For 11 crystals that contain iodine, the effective electron mass and band gap were calculated with PBEsol, using FLEUR. The results are given in the following table. The calculations used structures that had previously been relaxed with PBE.

```
crystal,structure,electron mass (mₑ),band gap (eV)
RbGeIBr2,P4/mmm,0.08,0.4
Ag2ICl,R-3m,0.18,0.5
Cs2SnPbI6,P4/m,0.16,1.0
LiCuIBr,R3m,0.23,1.1
TlPbI3,cubic perovskite,0.17,1.4
Tl3I2Br,P-6m2,0.26,1.9
Na3ICl2,P-3m1,0.36,2.8
K3LuI6,Fm-3m,0.37,3.1
KI,CsCl type,0.29,3.1
CsBaI3,cubic perovskite,0.38,3.4
RbSrIBr2,P4/mmm,0.37,3.6
```

On the whole, the band gap increased with the effective electron mass, so that crystals with a larger effective electron mass mostly had a larger band gap. A comparison of Ag2ICl and Cs2SnPbI6 gave a contrary result: Ag2ICl had a larger effective electron mass (0.18 mₑ, against 0.16 mₑ for Cs2SnPbI6), but its band gap was smaller (0.5 eV, against 1.0 eV). The largest effective electron mass in the table was found for CsBaI3 (0.38 mₑ), the smallest for RbGeIBr2 (0.08 mₑ).